For 15 crystals that contain tellurium we give the minimum direct gap, volume per atom, effective hole mass and effective electron mass. All values were computed with r2SCAN using VASP.

```
crystal             minimum direct gap (eV)  volume per atom (Å³)  hole mass (mₑ)  electron mass (mₑ)
Zn2CdHgTe4 (Cm)                         0.8                31.878            0.17               0.073
GaAgTe2 (I-42d)                         0.7                30.659            0.16               0.075
Zn5HgTe6 (Cm)                           1.3                29.596            0.20               0.093
ZnCdTe2 (R3m)                           1.2                31.827            0.23               0.102
Zn5Te4Se (I-4)                          1.8                27.301            0.24               0.113
Cd4TeSeS2 (Cm)                          0.9                28.575            0.32               0.118
MgZnCd2Te4 (Cm)                         1.6                33.133            0.28               0.126
Mg3Hg2Te5 (I-4m2)                       1.0                34.450            0.32               0.134
Ag2HgSiTe3S (Cm)                        0.6                29.360            0.23               0.139
Zn6TeSe3S2 (P3m1)                       0.8                22.580            0.33               0.152
Li5GaTeN2 (P4/mmm)                      1.0                15.738            0.67               0.264
Mg4Te3S (Cm)                            2.5                30.570            0.56               0.286
Na2TeBr6 (Fm-3m)                        2.3                33.362            1.41               0.369
ZnHgSnTe3 (Cm)                          1.3                34.870            0.55               0.379
Y2TeO2 (I4/mmm)                         2.8                19.197            0.43               1.684
```

The largest volume per atom belongs to ZnHgSnTe3 (34.870 Å³) and the smallest to Li5GaTeN2 (15.738 Å³). The volume per atom and the effective electron mass appear unrelated for these crystals.